### Table of shear modulus, bulk modulus and formation energy, crystals of space group Pm

For 10 crystals of space group Pm, the shear modulus, bulk modulus and formation energy were calculated with PET-MAD-S 1.6+D3(BJ) using UPET 0.3.1. The results are collected in the following table.

| crystal | shear modulus (GPa) | bulk modulus (GPa) | formation energy (eV/atom) |
|---|---|---|---|
| Cd3HgSeS3 | 14.2 | 57.95 | -0.68 |
| Ga4Tl4Se7S | 16.7 | 29.57 | -0.48 |
| La2BrCl5 | 18.0 | 35.78 | -2.82 |
| Mo4Te2SeS5 | 26.4 | 43.85 | -0.80 |
| Al3Ga2In5As10 | 31.8 | 63.05 | -0.43 |
| YAlGa2N4 | 64.5 | 161.33 | -1.08 |
| YAl2Ga4InN8 | 77.2 | 173.89 | -0.92 |
| ScAlB2N4 | 106.7 | 217.03 | -1.18 |
| Y3Sc2InN6 | 115.2 | 168.00 | -1.78 |
| Si8GeSnC10 | 161.3 | 201.90 | -0.12 |

The shear modulus ranges from 14.2 GPa for Cd3HgSeS3 to 161.3 GPa for Si8GeSnC10. On the whole, the shear modulus is higher where the bulk modulus is higher, though the tendency is not strict.

Cd3HgSeS3 and La2BrCl5 run against this tendency. Cd3HgSeS3 has the higher bulk modulus of the two (57.95 GPa against 35.78 GPa), yet its shear modulus is lower (14.2 GPa against 18.0 GPa). Of the crystals in the table, 3 contain selenium. Their mean shear modulus is 19.1 GPa, while that of the other crystals is 82.1 GPa.